### Computed density of states near the Fermi level, band gap, formation energy and volume per atom of selected crystals that contain chlorine

In the table, calculated values of the density of states near the Fermi level, band gap, formation energy and volume per atom are given for 8 crystals that contain chlorine. The calculations were performed with GPAW 26.7.0 at the PBE+D3(BJ) level.

| crystal | DOS within 0.2 eV of the Fermi level (states/eV per atom) | band gap (eV) | formation energy (eV/atom) | volume per atom (Å³) |
|---|---|---|---|---|
| CuCl2 (fluorite) | 1.58 | 0.00 | -0.1364 | 18.88 |
| VBiAs2Cl2 (P-6m2) | 0.77 | 0.00 | -0.1714 | 21.06 |
| NbPCl (P3m1) | 0.76 | 0.00 | -0.6335 | 18.76 |
| TiCl3 (R-3) | 0.66 | 0.00 | -1.7190 | 22.22 |
| CuSbI2Cl2 (P3m1) | 0.66 | 0.00 | -0.3965 | 27.83 |
| NbAlBi2Cl2 (P2/m) | 0.64 | 0.00 | -0.3464 | 24.49 |
| NbBiCl (P3m1) | 0.57 | 0.00 | -0.4875 | 22.59 |
| GaCuCl2F2 (P4mm) | 0.22 | 0.00 | -1.2415 | 15.95 |

From the values obtained, no clear connection between the formation energy and the volume per atom is found. Of all entries, CuSbI2Cl2 has the largest volume per atom and GaCuCl2F2 the smallest, with 27.83 Å³ and 15.95 Å³ respectively.